### Point defects in crystals that contain chlorine, calculated defect formation energy and gap between filled and empty levels

The defect formation energy and gap between filled and empty levels shown here for 8 point defects in crystals that contain chlorine are calculated values. GPAW 26.7.0 was used, with LDA as the method.

| crystal | crystal structure | defect | defect formation energy (eV) | gap between filled and empty levels (eV) |
|---|---|---|---|---|
| Na2BrCl | R-3m | Cl-on-Br antisite, cell of 28 atoms | −0.33 | 4.24 |
| Cs2SnCl6 | Fm-3m | Sn vacancy, cell of 35 atoms | 8.80 | 0.56 |
| CrClO | – | O vacancy, sheet, cell of 23 atoms | 5.16 | 0.44 |
| CsICl2 | R-3m | Cl interstitial, cell of 33 atoms | 1.13 | 0.29 |
| Cs2ICl | R-3m | Cs vacancy, cell of 27 atoms | 4.62 | 0.00 |
| CsCl | Cmmm | Cs vacancy, −3% biaxial strain in the (110) plane, cell of 31 atoms | 0.71 | 0.00 |
| Cu2BrCl | P2_13 | Cu vacancy (next to 1 Br, 3 Cl and 1 Cu), cell of 31 atoms | −0.49 | 0.00 |
| Ba2PCl | R-3m | P-on-Cl antisite, cell of 28 atoms | 4.46 | 0.00 |

Between defect formation energy and gap between filled and empty levels, no clear connection can be made out for these crystals.

All defects are taken as neutral. Their energies are given for atoms exchanged with the pure elements.